**Calculated density and volume per atom of crystals of three elements**

We calculated the density and volume per atom of 10 crystals of three elements with r2SCAN in VASP 6.6.1. The table collects the results. Unlike the other columns, the mean atomic mass follows directly from the formula.

| crystal | structure | mean atomic mass (u) | density (g/cm³) | volume per atom (Å³) |
|---|---|---|---|---|
| B3As2N | P3m1 | 32.7 | 4.846 | 11.21 |
| MgGeP2 | P3m1 | 39.7 | 2.935 | 22.47 |
| KAlGe | P4/nmm | 46.2 | 3.026 | 25.37 |
| GdGa3O6 | C2/m | 46.2 | 6.112 | 12.56 |
| Ti2Nb4C3 | P-3m1 | 55.9 | 6.657 | 13.95 |
| Nb7NiSi8 | Pm | 58.4 | 6.477 | 14.96 |
| Ni9Sn2Sb | I4/mmm | 74.0 | 9.753 | 12.59 |
| Ga3SbAs2 | P2/m | 80.1 | 6.479 | 20.54 |
| WMoC | Pnc2 | 97.3 | 12.954 | 12.47 |
| MgHgTe2 | Fd-3m | 120.0 | 7.187 | 27.73 |

Crystals with a higher density tend to have a higher mean atomic mass. Compared with MgGeP2, B3As2N has the higher density (4.846 g/cm³ against 2.935 g/cm³), yet its mean atomic mass is lower, at 32.7 u against 39.7 u. Since density is mean atomic mass over volume per atom, the larger volume per atom of MgGeP2 (22.47 Å³, compared with 11.21 Å³ for B3As2N) outweighs its heavier atoms and makes it less dense. Of all entries, WMoC has the highest density and MgGeP2 the lowest density, with 12.954 g/cm³ and 2.935 g/cm³.